### Crystals that contain gold: density and mean nearest-neighbour distance

The following values are calculated, not measured: density and mean nearest-neighbour distance for 15 crystals that contain gold, obtained with PET-MAD-S 1.6 in UPET 0.3.1. Unlike the other columns, the mean atomic mass is taken from the formula rather than from any calculation.

```
crystal	mean atomic mass (u)	density (g/cm³)	mean nearest-neighbour distance (Å)
MgAuPd2 (P4_2/mmc)	108.5	11.25	2.7235
Cs2AuAsCl6 (P4/mmm)	75.0	4.30	2.7358
TlAuPd2 (P4/mmm)	153.5	14.51	2.8365
CuAu2Sn (P4mm)	144.0	13.38	2.6756
ZnAu2Sb2 (I4/mmm)	140.6	10.22	2.9055
ZrAuPb2 (P4/nmm)	175.6	12.32	3.0477
Nb2AuBiO6 (Pmm2)	68.8	8.48	2.0744
Ga2AgAuS4 (P222_1)	71.6	5.52	2.3279
CuAgAuSn (P3m1)	121.8	11.18	2.7397
Au4Pb2SbAsP2 (Cm)	146.1	9.90	2.4814
Au2HgSnTe2S2 (Fmm2)	129.1	7.53	2.5642
KAu2 (P6/mmm)	144.3	8.41	2.9595
In12CuAg2Au (Pmm2)	115.9	7.93	2.7653
In3Au3Sb2N2 (P4mm)	120.7	9.68	2.3974
CaAuBi (half-Heusler)	148.7	8.92	2.9988
```

Nb2AuBiO6 shows the smallest mean nearest-neighbour distance (2.0744 Å), and ZrAuPb2 the largest (3.0477 Å). On the whole, the mean atomic mass follows the mean nearest-neighbour distance: where the mean nearest-neighbour distance is larger, the mean atomic mass is usually higher too.

This does not hold for In12CuAg2Au and Au4Pb2SbAsP2. Although the mean nearest-neighbour distance of In12CuAg2Au is larger (2.7653 Å compared with 2.4814 Å), its mean atomic mass is lower (115.9 u compared with 146.1 u). Although the mean nearest-neighbour distance is almost identical for Cs2AuAsCl6 (2.7358 Å) and CuAgAuSn (2.7397 Å), the mean atomic mass differs markedly: 75.0 u against 121.8 u.